## A table of maximum gap near the Fermi level and maximum atomic spin moment for point defects in crystals that contain aluminium

Here we look at 11 point defects in crystals that contain aluminium. Their maximum gap near the Fermi level and maximum atomic spin moment were calculated with PBEsol, using VASP, and are given in the table.

| crystal | crystal structure | defect | max. gap near the Fermi level (eV) | max. spin moment of an atom (μB) |
|---|---|---|---|---|
| Ga3AlN4 | Cm | Fe-doped, cell of 32 atoms | 0.6 | 3.732 |
| ScAlN2 | P3m1 | N vacancy (next to 1 Al and 3 Sc), cell of 35 atoms | 1.1 | 0.122 |
| ScAl2InN4 | I-4 | 25% Cd, −1% biaxial strain in the (001) plane | 1.7 | 0.148 |
| BaAl2Se2S2 | Cccm | P-doped, cell of 28 atoms | 2.4 | 0.295 |
| AlGaO3 | R-3 | 16.7% N | 2.6 | 0.514 |
| CaAl2O4 | P2_1/m | Hg-doped, cell of 56 atoms | 3.2 | 0.233 |
| Al4SnO8 | C2/m | Al vacancy (4-fold site), cell of 25 atoms | 3.2 | 0.529 |
| AlN | wurtzite | 6.25% C | 3.4 | 0.275 |
| LuAl3O6 | R3 | Hg-doped, cell of 40 atoms | 3.5 | 0.130 |
| LaAlO3 | R-3c | Eu-doped, cell of 40 atoms | 3.7 | 6.082 |
| LiAlO2 | P4_12_12 | Li vacancy, cell of 31 atoms | 4.6 | 0.145 |

Comparing the maximum atomic spin moment with the maximum gap near the Fermi level does not show a clear pattern for these crystals. Of all the crystals in the table, the Li vacancy in LiAlO2 has the largest maximum gap near the Fermi level (4.6 eV) and Fe-doped Ga3AlN4 the smallest (0.6 eV).